I ran PET-OMat-S calculations in UPET 0.3.1 on 12 crystals that contain copper to get their elastic constant C12, density and maximum zone-centre phonon frequency without LO shift. The table gives the results.

| crystal | C12 (GPa) | density (g/cm³) | max. phonon at Γ, no LO shift (cm⁻¹) |
|---|---|---|---|
| NaCuCl2 (P4/mmm) | 28 | 3.381 | 264 |
| Li4In2CoCu (R3m) | 34 | 5.153 | 391 |
| Li2CuPb (F-43m) | 38 | 7.035 | 338 |
| VGaCu2Se4 (I-4) | 53 | 5.202 | 278 |
| TiCdCu2S4 (I-42m) | 66 | 4.210 | 398 |
| NiCuSn (I4/mmm) | 101 | 8.873 | 226 |
| Al3NiCu2 (P-3m1) | 101 | 5.799 | 322 |
| Cu3Ag (Cu3Au type) | 110 | 9.308 | 215 |
| CoCuAgSn (F-43m) | 112 | 9.368 | 174 |
| MnCuGe2O6 (R3) | 155 | 5.644 | 637 |
| TiCuPtW (P4mm) | 239 | 13.635 | 253 |
| Ni2CuW (Heusler) | 240 | 12.342 | 238 |

The maximum zone-centre phonon frequency without LO shift ranges from 174 cm⁻¹ for CoCuAgSn to 637 cm⁻¹ for MnCuGe2O6. On the whole, the maximum zone-centre phonon frequency without LO shift is lower where the density is higher. MnCuGe2O6 does not fit this: its density is higher than that of NaCuCl2 (5.644 g/cm³ against 3.381 g/cm³), yet its maximum zone-centre phonon frequency without LO shift is higher (637 cm⁻¹ against 264 cm⁻¹).